### The volume per atom and density of crystals that contain tantalum

Calculations with PBEsol in GPAW give the volume per atom and density of the 11 crystals that contain tantalum listed below. The mean atomic mass is not a calculated result. It follows directly from the formula.

\begin{tabular}{lrrrr}
\hline
crystal & structure & volume per atom (Å³) & mean atomic mass (u) & density (g/cm³) \\
\hline
Ta5Si3 & I4/mcm & 15.667 & 123.63 & 13.1 \\
TaVRu2 & P4/mmm & 14.343 & 108.51 & 12.6 \\
TaIrSi2 & Pmc2\_1 & 14.437 & 107.33 & 12.3 \\
Hf2TaC3 & C2/m & 11.798 & 95.66 & 13.5 \\
ZrTaSiGe & Pmm2 & 16.967 & 93.22 & 9.1 \\
Ta2NbN3 & P-6m2 & 10.603 & 82.80 & 13.0 \\
ZrTaC2 & Pmmm & 12.215 & 74.05 & 10.1 \\
TiTaNbN3 & C2/c & 10.116 & 60.62 & 10.0 \\
Ti2TaCrC2 & P6\_3/mmc & 12.191 & 58.78 & 8.0 \\
CaTaNb2O6 & Amm2 & 12.356 & 50.28 & 6.8 \\
Sr2TaAlO6 & C2/m & 11.804 & 47.92 & 6.7 \\
\hline
\end{tabular}

The mean atomic mass and the density tend to rise together: a higher mean atomic mass usually comes with a higher density. TaVRu2 and Hf2TaC3 go against the tendency. With 108.51 u against 95.66 u, the mean atomic mass of TaVRu2 is higher, while its density, 12.6 g/cm³, is lower than that of Hf2TaC3, 13.5 g/cm³.

Why is TaVRu2 the less dense crystal despite its heavier atoms? Its atoms take up more room, 14.343 Å³ per atom compared with 11.798 Å³ for Hf2TaC3. Since density is mean atomic mass divided by volume per atom, this accounts for the difference. Of all entries, Hf2TaC3 shows the highest density and Sr2TaAlO6 the lowest density.